## Calculated densities of states near the Fermi level of crystals of three elements

We look at the densities of states near the Fermi level of 16 crystals of three elements. The numbers are calculated, not measured. The method is RPBE, and the program is Quantum ESPRESSO. Structure relaxation was done separately, with PBEsol. The column for mean atomic mass comes from the chemical formula alone.

| crystal | mean atomic mass (u) | DOS within 0.2 eV of the Fermi level (states/eV per atom) |
|---|---|---|
| TaNb4N5 (P-6m2) | 62.3 | 0.09 |
| Ge5Sn2Pb3 (I-4m2) | 122.2 | 0.13 |
| Hf4WC5 (R-3m) | 95.8 | 0.19 |
| YTaSi2 (Pmc2_1) | 81.5 | 0.27 |
| Hf4CrN5 (I4/m) | 83.6 | 0.39 |
| HfTiN2 (P4/mmm) | 63.6 | 0.40 |
| LaZn3Si2 (P6/mmm) | 65.2 | 0.45 |
| TiNbN2 (P-6m2) | 42.2 | 0.46 |
| MoPbS4 (Cmmm) | 71.9 | 0.50 |
| LaGe2Sn2 (P-3m1) | 104.3 | 0.57 |
| Ti3NbSi4 (Pmmm) | 43.6 | 0.58 |
| Ti4Cu3Ag (Amm2) | 61.2 | 0.61 |
| Mn3MoGe4 (R3) | 68.9 | 0.63 |
| TaAl2Co (P4/mmm) | 73.5 | 0.67 |
| Co3MoGe4 (R3) | 70.4 | 0.81 |
| Fe3MoGe4 (R3) | 69.3 | 0.95 |

Fe3MoGe4 has the highest density of states near the Fermi level here, 0.95 states/eV per atom. TaNb4N5 has the lowest, 0.09 states/eV per atom. In this table, knowing the density of states near the Fermi level of a crystal tells us little about its mean atomic mass.

Consider the 4 crystals that contain molybdenum. Their density of states near the Fermi level averages 0.72 states/eV per atom. For all other crystals, the average is 0.40 states/eV per atom. LaGe2Sn2 and Ti3NbSi4 are a useful pair. They share nearly the same density of states near the Fermi level (0.57 states/eV per atom and 0.58 states/eV per atom). Yet their mean atomic mass is clearly different (104.3 u and 43.6 u).